Crystals that contain oxygen compared by formation energy, maximum zone-centre phonon frequency without LO shift, density and minimum optical phonon frequency

None of the values in this table are measured. The formation energy, maximum zone-centre phonon frequency without LO shift, density and minimum optical phonon frequency of these 14 crystals that contain oxygen come from SevenNet-l3i5 calculations carried out in SevenNet.

```
crystal,structure,formation energy (eV/atom),"max. phonon at Γ, no LO shift (cm⁻¹)",density (g/cm³),min. optical phonon at Γ (cm⁻¹)
Al3SbAs2O12,C2,-1.945,951.97,3.3,42.15
Ca2ScNbO6,I4/m,-3.043,801.99,4.1,-155.66
YScTi2O6,P3m1,-3.030,524.78,4.8,74.73
LiSbSeO,R3m,-0.787,303.79,5.2,-199.75
Na2TaNbO6,P4/m,-2.526,850.44,5.6,-123.96
LaYAl2O6,R32,-3.287,720.47,5.8,-86.20
LuNbSiGeO8,I-4m2,-2.598,987.07,5.9,112.04
ZnCdO2,P-4m2,-1.194,480.35,6.0,95.86
YScAlBiO6,R3,-2.694,634.60,6.1,106.19
La2ScInO6,Fm-3m,-2.771,781.14,6.3,-272.56
LaNbO4,P-4m2,-2.764,615.10,6.3,-215.48
ScAuO3,C2/c,-1.714,589.83,7.2,93.37
KLaHf2O6,P4/mmm,-3.296,749.19,7.5,-79.08
HfGeO4,I4_1/a,-2.596,752.20,8.3,130.52
```

The highest density in the table belongs to HfGeO4, at 8.3 g/cm³, and the lowest to Al3SbAs2O12, at 3.3 g/cm³. In this table there is no clear relation between density and minimum optical phonon frequency. The frequencies in the phonon table are real except for the negative ones, which mark imaginary frequencies. A single imaginary frequency is enough to show that the structure is not stable in this form. Not every crystal in this list is necessarily one that can be made. Calculations like these do not decide that, and some of the crystals exist only on paper.